The formation energies given here for 11 crystals that contain niobium are results of PBEsol calculations run in VASP. The mean atomic mass is not a result of the calculations but follows from the formula.

| crystal | structure | mean atomic mass (u) | formation energy (eV/atom) |
|---|---|---|---|
| TaNbW2S8 | Cmm2 | 74.8 | −0.73 |
| TiTa4NbC6 | P3m1 | 78.1 | −0.72 |
| ScNbPb4 | I422 | 161.1 | 0.00 |
| Hf7NbN8 | C2/m | 90.9 | −1.89 |
| TaNb | P4/mmm | 136.9 | −0.01 |
| HfNbCr2Mo4 | P4/mmm | 94.9 | 0.06 |
| ZrHfNb2O8 | C222 | 48.6 | −3.03 |
| Nb5Te4 | I4/m | 108.3 | −0.42 |
| TiTaNbO6 | C2/m | 46.4 | −2.87 |
| Zr2Hf2NbC3N2 | Imm2 | 69.6 | −1.33 |
| NbBiSe4 | P-4m2 | 103.0 | −0.32 |

The values of formation energy span from 0.06 eV/atom for HfNbCr2Mo4 down to −3.03 eV/atom for ZrHfNb2O8. The formation energy and the mean atomic mass tend to rise together across the table. TaNbW2S8 and Hf7NbN8 are one exception to this tendency: TaNbW2S8 has the higher formation energy (−0.73 eV/atom against −1.89 eV/atom), yet its mean atomic mass is lower (74.8 u against 90.9 u). A calculated result does not prove that a crystal can be made. Some of the crystals in this set exist only on paper.